This table gathers calculated gap between filled and empty levels and maximum atomic spin moment for 7 point defects in crystals that contain cobalt. The calculations were done in VASP 6.6.1 with r2SCAN. The calculations start from structures that had already been relaxed with PBEsol.

| crystal | crystal structure | defect | gap between filled and empty levels (eV) | max. spin moment of an atom (μB) |
|---|---|---|---|---|
| CoAgO2 | R-3m | Ag vacancy, cell of 27 atoms | 0.00 | 0.12 |
| NaCoO2 | R-3m | Na vacancy, cell of 27 atoms | 0.00 | 0.12 |
| TiCoSb | R3m | Co-on-Sb antisite, −2% biaxial strain in the (111) plane, cell of 24 atoms | 0.00 | 2.22 |
| Al2CoO4 | spinel | Co-on-Al antisite, cell of 28 atoms | 0.02 | 2.66 |
| CoCl2 | – | 14.3% Li, sheet | 0.14 | 2.68 |
| Cr2CoO4 | spinel | Cr-on-Co antisite, cell of 28 atoms | 0.18 | 3.51 |
| Li2CoCl4 | Cmmm | Fe-doped, cell of 28 atoms | 0.26 | 3.69 |

On the whole, the gap between filled and empty levels goes up with the maximum atomic spin moment: where the maximum atomic spin moment is larger, the gap between filled and empty levels tends to be larger too. The Co-on-Al antisite in Al2CoO4 (2.66 μB) and CoCl2 with 14.3% Li (2.68 μB) match closely in maximum atomic spin moment. In gap between filled and empty levels they are clearly apart, with 0.02 eV and 0.14 eV. The 4 crystals that contain oxygen have a mean maximum atomic spin moment of 1.60 μB, the others one of 2.86 μB.